A table of maximum zone-centre phonon frequency without LO shift and band gap for crystals that contain magnesium

For 8 crystals that contain magnesium, the maximum zone-centre phonon frequency without LO shift and band gap were calculated with r2SCAN using VASP 6.6.1, and the results are given below.

| crystal | max. phonon at Γ, no LO shift (cm⁻¹) | band gap (eV) |
|---|---|---|
| Mg2SeS (P-4m2) | 333 | 3.476 |
| MgScGaO4 (R3m) | 685 | 3.872 |
| MgAuSb (half-Heusler) | 194 | 0.000 |
| MgZrInIr (F-43m) | 293 | 0.880 |
| Mg2AgSb (Heusler) | 189 | 0.000 |
| CsMgSb (P4/nmm) | 256 | 1.160 |
| Mg2Ge (Pnma) | 302 | 0.000 |
| MgPd (P4/mmm) | 253 | 0.000 |

As a tendency, the maximum zone-centre phonon frequency without LO shift increases with the band gap, so crystals with a larger band gap mostly show a higher maximum zone-centre phonon frequency without LO shift. An exception is CsMgSb, whose band gap of 1.160 eV is larger than that of Mg2Ge (0.000 eV), while its maximum zone-centre phonon frequency without LO shift, 256 cm⁻¹, is lower than that of Mg2Ge, 302 cm⁻¹.